The table below lists the mean nearest-neighbour distance and density of states near the Fermi level of 12 crystals of two elements, all calculated with PBEsol in VASP 6.6.1.

| crystal | mean nearest-neighbour distance (Å) | DOS within 0.2 eV of the Fermi level (states/eV per atom) |
|---|---|---|
| KC (zinc blende) | 2.78 | 3.5 |
| Ba2Bi3 (Immm) | 3.40 | 0.4 |
| Ta6O (C2/m) | 2.16 | 0.5 |
| Sc3Ta2 (P3m1) | 3.01 | 1.3 |
| AgF (rock salt) | 2.44 | 0.6 |
| MnO2 (P4_2/mnm) | 1.87 | 0.2 |
| Co3Cu (I4/mmm) | 2.47 | 1.3 |
| RhRu9 (P-6m2) | 2.62 | 0.8 |
| AlNi3 (Pmmn) | 2.46 | 1.2 |
| Pt3Pb (Cu3Au type) | 2.88 | 0.3 |
| GaCd (Pnma) | 2.81 | 0.4 |
| FePt (Imm2) | 2.62 | 0.8 |

KC has the highest density of states near the Fermi level in the table at 3.5 states/eV per atom, and MnO2 the lowest at 0.2 states/eV per atom. Density of states near the Fermi level and mean nearest-neighbour distance don't follow each other in any obvious way here.